Computed values of formation energy, density and bulk modulus for crystals that contain silver

This table records the formation energy, density and bulk modulus calculated for 18 crystals that contain silver. UPET 0.3.1 was used with PET-OMat-S throughout.

| crystal | structure | formation energy (eV/atom) | density (g/cm³) | bulk modulus (GPa) |
|---|---|---|---|---|
| TaAgIrMo | Pmm2 | 0.051 | 14.84 | 218 |
| CuAg2Ru | P3m1 | 0.275 | 10.36 | 139 |
| TiCu2Ag | Heusler | 0.000 | 8.19 | 129 |
| Cu4Ag3Rh | Pmm2 | 0.117 | 9.83 | 125 |
| Ag3Pt | Pnnm | −0.015 | 12.63 | 119 |
| TiAl2Ag | P-6m2 | −0.213 | 5.23 | 108 |
| NiAg3 | Pnnm | 0.167 | 9.93 | 107 |
| FeAg3 | Pmm2 | 0.288 | 9.52 | 97 |
| Al4AgPd | P4/mmm | −0.161 | 4.82 | 89 |
| Co2CuAgSn4 | P2/m | −0.005 | 8.25 | 85 |
| CoNiCuAgSn4 | Pm | −0.057 | 8.22 | 85 |
| Ag12Sn3Sb | Pmm2 | −0.015 | 9.41 | 74 |
| Li3Be4AgP4 | I4mm | −0.470 | 2.98 | 71 |
| LiMg3Ag4 | Im-3m | −0.250 | 5.89 | 57 |
| Ag4Bi4Se7S | R3m | −0.248 | 7.71 | 55 |
| MgCuAgSiSe4 | I-4 | −0.514 | 4.66 | 55 |
| SrAl2Ag | P4/mmm | −0.076 | 4.64 | 47 |
| NaAg3Cl4 | P-43m | −0.920 | 3.58 | 26 |

Of the crystals in the table, TaAgIrMo had the highest bulk modulus, at 218 GPa, and NaAg3Cl4 the lowest, at 26 GPa. The bulk modulus tended to follow the density. Crystals whose density was higher generally showed a higher bulk modulus. One counterexample was Ag12Sn3Sb, whose density of 9.41 g/cm³ was higher than that of TiAl2Ag, at 5.23 g/cm³. Its bulk modulus, 74 GPa, was nevertheless lower than the 108 GPa found for TiAl2Ag.